### The minimum direct gap, electron affinity and ionisation energy of films with (100) faces from calculation

The 11 films with (100) faces in the table were treated with PBEsol in the unnamed plane-wave code, and their minimum direct gap, electron affinity and ionisation energy are given as calculated.

| crystal | crystal structure | film | minimum direct gap (eV) | electron affinity (eV) | ionisation energy (eV) |
|---|---|---|---|---|---|
| Li2SO4(100) | P2_1/c | 8.1 Å | 5.9 | 1.3 | 7.210 |
| Sr2ZrTiO6(100) | I4/m | 5.6 Å | 3.6 | 1.8 | 5.439 |
| SrCl2(100) | Pnnm | 16.5 Å | 5.0 | 2.5 | 7.529 |
| ThSeO(100) | P4/nmm | 6.0 Å | 1.9 | 2.8 | 4.703 |
| Cd5Te3Se2(100) | I-4m2 | 9.0 Å | 1.2 | 4.1 | 5.362 |
| Ag3PSe4(100) | Pmn2_1 | 11.8 Å | 0.9 | 4.3 | 5.104 |
| Rb2SiI5Br(100) | I4mm | 3.9 Å | 1.0 | 4.5 | 5.535 |
| ZnHgSe2(100) | – | 11 Å, Se at the surface | 0.8 | 4.6 | 5.483 |
| GaInAg2Se4(100) | I-4 | 9.0 Å | 0.8 | 5.0 | 5.657 |
| TiCdCu2S4(100) | I-42m | 8.2 Å | 0.8 | 5.5 | 6.117 |
| WO3(100) | P4/ncc | 5.2 Å | 2.8 | 5.6 | 8.352 |

Among these crystals, the electron affinity is largest for WO3(100) (5.6 eV) and smallest for Li2SO4(100) (1.3 eV). Ordered by electron affinity, the crystals fall roughly into the reverse order of minimum direct gap. Compared with Ag3PSe4(100), WO3(100) has a larger electron affinity (5.6 eV against 4.3 eV) but a larger minimum direct gap (2.8 eV against 0.9 eV), contrary to the trend.